## Table of maximum gap near the Fermi level and defect formation energy for copper interstitials in crystals that contain oxygen

The table below lists the maximum gap near the Fermi level and defect formation energy of 11 copper interstitials in crystals that contain oxygen, all of which I calculated with PBE in the unnamed plane-wave code.

```
crystal	crystal structure	defect	max. gap near the Fermi level (eV)	defect formation energy (eV)
ZrHfTi2O8	P2	Cu interstitial, cell of 37 atoms	1.151	2.57
Sc2TaNbO8	P2	Cu interstitial, cell of 25 atoms	1.455	4.04
HfZn2SnO6	R3	Cu interstitial, cell of 41 atoms	1.501	3.85
MgCdSn2O6	R3	Cu interstitial, cell of 41 atoms	0.443	3.07
MgAlInO4	R3m	Cu interstitial, cell of 29 atoms	1.092	4.24
SrCeO3	P3m1	Cu interstitial, −1.5% biaxial strain in the (0001) plane, cell of 46 atoms	1.033	2.42
Ta2O5	Cmmm	Cu interstitial, +1.5% biaxial strain in the (001) plane, cell of 43 atoms	1.190	2.31
LaYTa2O8	C2	Cu interstitial, cell of 25 atoms	1.722	4.25
Na2O	antifluorite	Cu interstitial, cell of 49 atoms	1.388	3.07
ZnCdO2	P-4m2	Cu interstitial, cell of 33 atoms	0.286	1.56
SiO2	Pna2_1	Cu interstitial, cell of 25 atoms	1.444	3.96
```

As far as I can see, the maximum gap near the Fermi level tends to be larger where the defect formation energy is higher, with some exceptions. I noticed at least one case that does not fit. With 3.07 eV, the defect formation energy of the Cu interstitial in MgCdSn2O6 is higher than the 2.31 eV of the Cu interstitial in Ta2O5, but the maximum gap near the Fermi level of the Cu interstitial in MgCdSn2O6 is smaller, at 0.443 eV against 1.190 eV. At the top of the range for defect formation energy is the Cu interstitial in LaYTa2O8 with 4.25 eV, and at the bottom is the Cu interstitial in ZnCdO2 with 1.56 eV.

The defects are neutral, and their energies are for atoms exchanged with the pure elements.